# Density and volume per atom of crystals of space group R3m

This entry covers 11 crystals of space group R3m. Their density and volume per atom come from r2SCAN+rVV10 calculations run in VASP 6.6.1. The mean atomic mass in the table is not a calculated result. It follows directly from the formula.

```
crystal,mean atomic mass (u),density (g/cm³),volume per atom (Å³)
Co2Ni2WSi7,51.3,6.538,13.03
In2B3As4N,57.6,5.913,16.17
GaAlP2,39.7,3.253,20.25
GeS,52.3,4.253,20.44
ReTeS,115.3,9.075,21.09
GaAlAs2,61.6,4.517,22.66
ZnHg4S5,102.8,6.991,24.42
ScBiTeSe2,107.9,6.319,28.36
GaAlSb2,85.1,4.878,28.95
Ge3Bi2Te6,127.4,6.919,30.58
Ge2BiSbTe5,123.8,6.599,31.15
```

The volume per atom ranges from 13.03 Å³ for Co2Ni2WSi7 up to 31.15 Å³ for Ge2BiSbTe5. Crystals with a higher mean atomic mass mostly have a larger volume per atom as well. ReTeS does not fit this tendency. Its mean atomic mass is higher than that of GaAlSb2 (115.3 u against 85.1 u), yet its volume per atom is smaller (21.09 Å³ against 28.95 Å³). With a mean atomic mass of 51.3 u, Co2Ni2WSi7 is very close to GeS at 52.3 u. In volume per atom, however, the two are well apart, at 13.03 Å³ and 20.44 Å³.